We calculated the formation energy and minimum direct gap of 16 crystals that contain niobium with PBE+D3(BJ), using GPAW, and the results are listed below. The mean atomic mass column is not computed by the method. It is fixed by the formula of each crystal.

| crystal | structure | mean atomic mass (u) | formation energy (eV/atom) | minimum direct gap (eV) |
|---|---|---|---|---|
| ScNbCl8 | P2 | 42 | −1.69 | 1.6 |
| NbSeSBr2 | P-1 | 73 | −0.97 | 1.3 |
| NaNbSb2O6 | P4mm | 46 | −1.70 | 1.3 |
| NbSbF8 | Cmmm | 37 | −2.65 | 2.0 |
| NbSeSBr2 | C2/m | 73 | −0.96 | 0.9 |
| NaLiNb2Br12 | Pc | 73 | −1.27 | 1.4 |
| NbBiCl8 | C2/m | 59 | −1.17 | 0.5 |
| Nb2O5 | Pbam | 38 | −2.59 | 2.6 |
| KNbCl6 | F-43m | 43 | −1.59 | 2.1 |
| NbSbCl8 | Cmmm | 50 | −1.05 | 0.8 |
| NbBiC2 | P6_3mc | 81 | 0.77 | 1.0 |
| Nb2O5 | Pmmn | 38 | −2.67 | 2.9 |
| KNbSb2O6 | P4mm | 47 | −1.71 | 1.3 |
| NbCl4 | C2/m | 47 | −1.42 | 1.0 |
| ScNbP2Br2 | Pm | 60 | −0.93 | 0.9 |
| NbCl5 | I4/m | 45 | −1.29 | 1.7 |

On the whole, a higher formation energy goes with a smaller minimum direct gap in this table. Expect some exceptions. Not every pair follows this. For NbBiC2 the formation energy is 0.77 eV/atom and the minimum direct gap is 1.0 eV. For NbBiCl8 they are −1.17 eV/atom and 0.5 eV. So the higher formation energy here comes with the larger minimum direct gap. Crystals that contain oxygen (4 of them) have a mean minimum direct gap of 2.0 eV, whereas the other crystals average 1.3 eV. The largest minimum direct gap in the table belongs to Nb2O5 (Pmmn) (2.9 eV). The smallest minimum direct gap belongs to NbBiCl8 (0.5 eV).